In the following table you will find 16 crystals that contain aluminium together with their elastic constant C12, c-axis lattice thermal conductivity at 300 K and elastic constant C11. All of these numbers were calculated with PBEsol in the unnamed code.

```
crystal              C12 (GPa)  c-axis lattice thermal conductivity at 300 K (W/(m K))  C11 (GPa)
AlGaIn2O6 (P-6m2)          153                                                    17.4      288.6
Sc2AlIn2N5 (R-3m)          132                                                     6.2      387.8
Sc3AlInN5 (R3m)            128                                                     6.9      413.4
AlGa4N5 (R3m)              118                                                    83.9      368.4
AlGaIn4N6 (P3m1)           107                                                    37.0      235.4
Al6SbP5 (P3m1)              55                                                     8.0      138.6
AlGa4As2P3 (R3m)            48                                                    18.7      151.0
Al7As6P (R3m)               48                                                    37.5      136.0
AlGaSbP (P3m1)              44                                                    19.8      122.0
AlGaIn4As6 (P3m1)           43                                                     9.5       99.6
Al2Ga4Sb3As3 (P3m1)         39                                                    12.9      110.7
AlIn5As2P4 (P3m1)           39                                                     6.8       99.7
Al2Ga4Sb3P3 (P3m1)          39                                                     7.7      112.8
Al7Sb3As4 (R3m)             39                                                    16.1      112.7
AlIn2Sb2As (P3m1)           33                                                     7.8       81.6
AlGa4Sb5 (R3m)              32                                                    21.8       98.3
```

Knowing the c-axis lattice thermal conductivity at 300 K of a crystal in this table tells me little about its elastic constant C11. Of the crystals in the table, 4 contain nitrogen. Their mean c-axis lattice thermal conductivity at 300 K is 33.5 W/(m K), while the others average 15.3 W/(m K). The highest c-axis lattice thermal conductivity at 300 K in the table belongs to AlGa4N5, at 83.9 W/(m K), and the lowest to Sc2AlIn2N5, at 6.2 W/(m K).